For this screening we calculated the density, volume per atom and formation energy of 10 crystals that contain nitrogen using PBEsol as implemented in Quantum ESPRESSO, and the results are collected in the table.

```
crystal     structure  density (g/cm³)  volume per atom (Å³)  formation energy (eV/atom)
W5MoN6           P3m1           13.167                 11.55                      -0.244
Hf2MoN3         P-3m1           12.607                 10.87                      -1.406
Li2PbBiN         P4mm            7.774                 18.97                      -0.040
Zr6CN5           Cmmm            7.294                 11.94                      -1.823
Nb4C3N2          C2/m            6.931                 11.60                      -0.548
AlIn5PN5         P3m1            6.111                 15.90                      -0.149
Ga3PN2         P6_3mc            5.302                 14.00                      -0.309
TiCrN2          P-6m2            5.282                 10.05                      -1.179
VN        zinc blende            5.127                 10.52                      -0.998
ScAlN2          Fd-3m            4.261                  9.74                      -1.664
```

The volume per atom and the formation energy follow each other fairly well. A larger volume per atom usually means a higher formation energy. An exception to this trend shows up with Zr6CN5 and VN. Although Zr6CN5 has the larger volume per atom of the two (11.94 Å³ against 10.52 Å³), its formation energy is lower, at -1.823 eV/atom against -0.998 eV/atom. At the top of the range, the volume per atom of Li2PbBiN is largest, at 18.97 Å³. At the bottom sits ScAlN2, with 9.74 Å³.